All effective electron mass and density values for the 6 crystals that contain indium below were calculated in VASP at the optB86b-vdW level.

| crystal | structure | electron mass (mₑ) | density (g/cm³) |
|---|---|---|---|
| InBPN | P-6m2 | 0.25 | 4.1 |
| GaInS2 | P-6m2 | 0.16 | 4.3 |
| InP | zinc blende | 0.04 | 4.7 |
| Y2Sc5InN8 | C222 | 0.26 | 5.3 |
| ScInN2 | R-3m | 0.71 | 6.5 |
| GaInN2 | R-3m | 0.29 | 7.9 |

The density and the effective electron mass tend to rise together: where the density is higher, the effective electron mass is mostly larger too. InP and InBPN go against this: InP has the higher density of the two (4.7 g/cm³ against 4.1 g/cm³), yet its effective electron mass is smaller (0.04 mₑ against 0.25 mₑ). The effective electron mass is largest for ScInN2, at 0.71 mₑ, and smallest for InP, at 0.04 mₑ.